## Mean nearest-neighbour distance and density of crystals of space group Imma

For 12 crystals of space group Imma, the mean nearest-neighbour distance and density were calculated with r2SCAN using VASP, and the results are given below. Unlike the other columns, the mean atomic mass was obtained from the formula alone.

```
crystal    mean atomic mass (u)  mean nearest-neighbour distance (Å)  density (g/cm³)
LaAu2                     177.6                               2.9311           12.213
AuPd                      151.7                               2.8378           15.535
LaFeCo                     84.6                               2.7231            8.137
NbCrMo                     80.3                               2.6559            8.635
Cd3SiO                     76.3                               2.4320            6.715
NbCoCu                     71.8                               2.5277            8.947
Sr2ZrHfP4                  71.1                               2.7378            5.208
HfSnS4                     70.9                               2.5490            5.027
Ca3SiSe                    45.5                               2.8535            2.429
Ca3GeO                     41.8                               2.5111            3.303
AlCo2O4                    29.8                               1.9154            5.114
Be4SO3                     14.5                               1.6909            2.676
```

As a tendency, the mean nearest-neighbour distance was larger for crystals with a higher mean atomic mass. One exception was NbCrMo: its mean atomic mass was higher than that of Ca3SiSe (80.3 u against 45.5 u), yet its mean nearest-neighbour distance was smaller (2.6559 Å against 2.8535 Å). The largest mean nearest-neighbour distance was found for LaAu2, at 2.9311 Å. The smallest mean nearest-neighbour distance belonged to Be4SO3, at 1.6909 Å.